For 9 crystals of space group Pmm2, the minimum optical phonon frequency, longitudinal speed of sound, Poisson's ratio and effective hole mass were calculated with PBEsol, using VASP, and are summarised in the table.

\begin{tabular}{lrrrr}
\hline
crystal & min. optical phonon at Γ (cm⁻¹) & longitudinal speed of sound (km/s) & Poisson's ratio & hole mass (mₑ) \\
\hline
Si3SnC4 & 168.54 & 9.39 & 0.1931 & 0.610 \\
Si3PbC4 & 131.81 & 7.93 & 0.1988 & 0.684 \\
BaHf2PbO6 & 34.65 & 5.43 & 0.2741 & 0.680 \\
Al3GaSbAs3 & 58.14 & 5.20 & 0.2661 & 0.171 \\
Ga4As3P & 72.03 & 5.16 & 0.2420 & 0.120 \\
Al2SbAs & 60.59 & 5.14 & 0.2705 & 0.288 \\
BeCdSeS & 83.48 & 4.80 & 0.3163 & 0.338 \\
Zn3HgSe2S2 & 28.65 & 4.19 & 0.3320 & 0.204 \\
Zn2Cd4Te5Se & 28.62 & 3.44 & 0.3361 & 0.145 \\
\hline
\end{tabular}

A higher Poisson's ratio mostly goes with a lower longitudinal speed of sound. One departure from this is found for BaHf2PbO6 compared with Ga4As3P. The Poisson's ratio is higher for BaHf2PbO6 (0.2741 against 0.2420), but the longitudinal speed of sound is higher (5.43 km/s against 5.16 km/s).